### Calculated band gap and energy above the bulk of sheets that contain iodine

Table 1 lists the band gap and energy above the bulk of 10 sheets that contain iodine. I calculated all values with rVV10 in the unnamed plane-wave code.

| crystal | form | band gap (eV) | energy above the bulk (J/m²) |
|---|---|---|---|
| InBiI2Br4 | 3 layers | 1.901 | 0.25 |
| NiIClO8 | single layer | 1.015 | 0.25 |
| GeSnI2Br2 | 2 layers | 1.620 | 0.27 |
| Ge3SnI8 | 2 layers | 1.781 | 0.27 |
| ZnI2 | 3 layers | 2.134 | 0.28 |
| FeI2 | single layer | 0.000 | 0.30 |
| FeNiI4 | single layer | 0.000 | 0.30 |
| Ga2AsI | 2 layers | 0.000 | 0.34 |
| TiFeI6 | 2 layers | 0.000 | 0.34 |
| CoPd5I2 | single layer | 0.000 | 0.53 |

On the whole, the band gap falls as the energy above the bulk rises: where the energy above the bulk is higher, the band gap is mostly smaller. The trend breaks down for ZnI2 relative to NiIClO8. Its energy above the bulk is higher, at 0.28 J/m² against 0.25 J/m², but its band gap is larger, at 2.134 eV against 1.015 eV. Of the crystals in the table, 3 contain iron. Their band gap averages 0.000 eV, against 1.207 eV for all others.